# Gap between filled and empty levels, maximum shift of a host atom and outward shift of the neighbours of point defects in crystals that contain aluminium

For 10 point defects in crystals that contain aluminium, the gap between filled and empty levels, maximum shift of a host atom and outward shift of the neighbours given here were calculated with PBEsol, using VASP 6.6.1.

```
crystal     crystal structure                                                       defect  gap between filled and empty levels (eV)  max. shift of a host atom (Å)  mean outward shift of neighbours (Å)
AlGaSbAs                   Pm                   As vacancy (site 2 of 2), cell of 31 atoms                                       0.0                          1.270                                  −0.2
AlAsO4                    I-4                          As-on-Al antisite, cell of 30 atoms                                       2.9                          0.731                                   0.0
Al2InSb3                I-4m2                          Sb-on-Al antisite, cell of 30 atoms                                       0.3                          0.257                                   0.3
Al2GaInO6                  R3            In-on-Al antisite (site 1 of 2), cell of 40 atoms                                       3.1                          0.224                                   0.2
InAlSb2                  P3m1  In-on-Sb antisite (next to 1 Al and 3 In), cell of 36 atoms                                       0.0                          0.192                                   0.0
GaAlP2                   P3m1                                 Al vacancy, cell of 35 atoms                                       0.0                          0.150                                  −0.1
AlIn4As5                 Imm2            Al-on-In antisite (site 1 of 2), cell of 30 atoms                                       0.1                          0.145                                  −0.1
Zn2AlGa3O8               R-3m                          Al-on-Zn antisite, cell of 28 atoms                                       0.0                          0.132                                  −0.1
Al3GaO6                    R3            Ga-on-Al antisite (site 2 of 3), cell of 40 atoms                                       4.7                          0.063                                   0.1
ScAlIn2N4                R-3m                          In-on-Sc antisite, cell of 32 atoms                                       1.3                          0.053                                   0.0
```

- In general, the gap between filled and empty levels tends to be larger where the outward shift of the neighbours is larger, though not in every case.
- The In-on-Sb antisite in InAlSb2 goes against this trend. Its outward shift of the neighbours is larger than that of the Al-on-In antisite in AlIn4As5, 0.0 Å against −0.1 Å. Yet its gap between filled and empty levels is smaller, 0.0 eV against 0.1 eV.
- Among these crystals, the Sb-on-Al antisite in Al2InSb3 has the largest outward shift of the neighbours, at 0.3 Å, and the As vacancy in AlGaSbAs the smallest, at −0.2 Å.